### Calculated gap between filled and empty levels and substitution energy of point defects in crystals that contain selenium

Calculated values of gap between filled and empty levels and substitution energy are given for 10 point defects in crystals that contain selenium. All calculations were carried out in VASP at the r2SCAN level.

```
crystal     crystal structure                            defect  gap between filled and empty levels (eV)  substitution energy (eV)
Cd3SeS2                  Imm2        Te-doped, cell of 30 atoms                                     1.255                     0.627
Zn3Hg2Se5                 R3m        Cd-doped, cell of 30 atoms                                     0.198                     0.105
CdSe                 wurtzite         C-doped, cell of 36 atoms                                     0.236                     6.450
Pb5Se4S                  R-3m        Ga-doped, cell of 30 atoms                                     0.000                     1.252
ZnCu2SiSe4                I-4        Al-doped, cell of 32 atoms                                     0.000                     1.082
MgCdSeS                  Pmm2        As-doped, cell of 32 atoms                                     0.589                     2.813
Cd3TeSe2                 P3m1        As-doped, cell of 54 atoms                                     0.000                     1.985
In2Se3                      –  P-doped, sheet, cell of 30 atoms                                     0.674                     2.203
Cu3PSe4                Pmn2_1        Cd-doped, cell of 32 atoms                                     0.000                     0.179
InCuSe2                 I-42d        Mo-doped, cell of 32 atoms                                     0.000                     2.323
```

The mean gap between filled and empty levels is 0.615 eV among the 3 crystals that contain sulfur and 0.158 eV among those that do not. No tendency linking the substitution energy to the gap between filled and empty levels could be identified from these data.

The defect energies are for neutral defects, with atoms exchanged with the pure elements.